## Computed Debye temperature and mean nearest-neighbour distance for a set of crystals of space group Cm

We calculated the Debye temperature and mean nearest-neighbour distance of 9 crystals of space group Cm with PET-OMat-S in UPET. The results are collected in the table below.

| crystal | elastic Debye temperature (K) | mean nearest-neighbour distance (Å) |
|---|---|---|
| In4BSb5 | 208.5 | 2.6458 |
| Ta2NbW3C6 | 562.5 | 2.2219 |
| Si6Ge3C | 519.0 | 2.2298 |
| AlGa5As2N4 | 444.1 | 2.0517 |
| Ga3In4AsP6 | 322.2 | 2.4595 |
| ScAl2In3N6 | 486.7 | 2.0031 |
| CrPdPt3 | 295.2 | 2.7411 |
| MgZnCd2S4 | 269.7 | 2.4402 |
| Si7GeSn2C2 | 426.5 | 2.1440 |

The mean nearest-neighbour distance and the Debye temperature tend to move in opposite directions: a larger mean nearest-neighbour distance usually goes with a lower Debye temperature. Compare Ta2NbW3C6 and AlGa5As2N4. Ta2NbW3C6 has the larger mean nearest-neighbour distance, 2.2219 Å against 2.0517 Å. Its Debye temperature, however, is higher: 562.5 K against 444.1 K.

A further exception is Si6Ge3C compared with Si7GeSn2C2. The mean nearest-neighbour distance of Si6Ge3C is larger (2.2298 Å versus 2.1440 Å), while its Debye temperature is higher (519.0 K versus 426.5 K). CrPdPt3 has the largest mean nearest-neighbour distance, 2.7411 Å. ScAl2In3N6 has the smallest, 2.0031 Å.